**Crystals that contain lithium and their calculated band gaps**

For 14 crystals that contain lithium, the band gaps were calculated with rev-vdW-DF2, using CP2K 2026.2. The results are given in the table below. All calculations use crystal structures that had previously been relaxed with PBEsol. The column of mean atomic mass requires no calculation, as it is determined by the formula.

```
crystal            mean atomic mass (u)  band gap (eV)
LiBiTeSe (Pmn2_1)                105.62          0.759
LiTlIBr (R3m)                    104.53          1.841
LiGa2CuTe4 (I-4)                  90.04          0.803
Li4AlAgAu2 (R-3m)                 69.57          0.000
KLiIBr (R3m)                      63.21          3.563
Li2CdAg (F-43m)                   58.54          0.000
Li2CuSn (F-43m)                   49.03          0.000
LiTaO3 (Cmcm)                     47.18          3.772
Li4AlAgPd2 (R-3m)                 46.93          0.000
LiMgAs (P4/nmm)                   35.39          0.000
LiAgF4 (P2_1/c)                   31.80          1.731
Li2ScRhO4 (P-3m1)                 28.22          0.976
Li3As (P6_3/mmc)                  23.94          0.692
Li8S (Immm)                        9.73          0.000
```

The mean atomic mass and the band gap show no clear relation in this table. Although the mean atomic mass of LiTaO3 (47.18 u) is close to that of Li4AlAgPd2 (46.93 u), their band gap differs clearly: 3.772 eV against 0.000 eV.

These calculations say nothing about whether each crystal can be made. Some of them exist only on paper.